## Computed lattice parameter a and Debye temperature for a set of crystals of space group F-43m that contain nitrogen

Listed below are 8 crystals of space group F-43m that contain nitrogen, each with its lattice parameter a and Debye temperature as calculated with GFN1-xTB in tblite 0.8.0.

| crystal | a (Å) | elastic Debye temperature (K) |
|---|---|---|
| Si4GePbN8 | 8.28 | 724 |
| HfSi4GeN8 | 8.21 | 661 |
| ZrSi4GeN8 | 8.18 | 706 |
| HfSi5N8 | 8.15 | 704 |
| ZrSi5N8 | 8.14 | 756 |
| Si5SnN8 | 8.09 | 830 |
| TiSi4GeN8 | 8.05 | 858 |
| TiSi5N8 | 7.98 | 930 |

Crystals with a larger lattice parameter a mostly have a lower Debye temperature. For Si4GePbN8, the lattice parameter a of 8.28 Å exceeds the 8.15 Å of HfSi5N8, yet its Debye temperature is higher, 724 K against 704 K, contrary to the trend.